# Crystals of space group F-43m that contain sulfur compared by lattice parameters a

Here we compare lattice parameters a for 9 crystals of space group F-43m that contain sulfur. The values come from calculations with PBE, run in VASP. The calculations do not give the mean atomic mass. It follows directly from the formula.

```json
[
  {"crystal": "BeCd3S4", "mean atomic mass (u)": 59.31, "a (Å)": 10.348},
  {"crystal": "PbTeS4", "mean atomic mass (u)": 77.17, "a (Å)": 7.902},
  {"crystal": "As5S", "mean atomic mass (u)": 67.78, "a (Å)": 7.846},
  {"crystal": "InAsS4", "mean atomic mass (u)": 53.00, "a (Å)": 7.785},
  {"crystal": "CdS5", "mean atomic mass (u)": 45.45, "a (Å)": 7.754},
  {"crystal": "TiTeS4", "mean atomic mass (u)": 50.62, "a (Å)": 7.570},
  {"crystal": "AsS5", "mean atomic mass (u)": 39.20, "a (Å)": 7.568},
  {"crystal": "TiSnS4", "mean atomic mass (u)": 49.14, "a (Å)": 7.564},
  {"crystal": "NdS5", "mean atomic mass (u)": 50.76, "a (Å)": 7.468}
]
```

Lattice parameter a spans from 7.468 Å for NdS5 to 10.348 Å for BeCd3S4. So BeCd3S4 has the largest lattice parameter a and NdS5 the smallest lattice parameter a. As a rule, a larger lattice parameter a goes with a higher mean atomic mass. Some crystals may not follow it. One exception is CdS5 compared with NdS5. The lattice parameter a of CdS5 is larger (7.754 Å against 7.468 Å). Its mean atomic mass, 45.45 u, is still lower than the 50.76 u of NdS5. By lattice parameter a, As5S and CdS5 are almost equal (7.846 Å and 7.754 Å). By mean atomic mass, they are not: 67.78 u against 45.45 u.